We used UPET with PET-OMat-S+D3(BJ) to calculate the density, volume per atom and formation energy of 9 crystals that contain aluminium. The table shows the values.

```
crystal            density (g/cm³)  volume per atom (Å³)  formation energy (eV/atom)
Al2GaSb2As (P3m1)            4.559                 26.84                      -0.148
Al2Ga3As5 (Imm2)             4.630                 22.87                      -0.338
AlGa2As2N (I-4m2)            4.944                 18.49                      -0.204
AlBAs2 (P3m1)                4.309                 18.08                       0.018
Ti2AlNi2P (R3m)              5.310                 14.13                      -0.678
AlB5AsN5 (Cm)                2.507                 12.47                      -0.924
Y2ScAlN4 (R3m)               5.281                 12.02                      -1.703
Al2InN3 (Cm)                 4.867                 11.99                      -0.976
AlN (NiAs type)              4.059                  8.38                      -1.287
```

Crystals with a higher formation energy mostly have a larger volume per atom as well. Compare AlBAs2 and Al2Ga3As5. The formation energy is 0.018 eV/atom for AlBAs2 and -0.338 eV/atom for Al2Ga3As5. The volume per atom of AlBAs2, 18.08 Å³, is nevertheless smaller than that of Al2Ga3As5, 22.87 Å³. The highest formation energy in the table is that of AlBAs2, 0.018 eV/atom. The lowest is that of Y2ScAlN4, -1.703 eV/atom. Crystals that contain arsenic (5 of them) have a mean formation energy of -0.319 eV/atom, compared with -1.161 eV/atom for the others.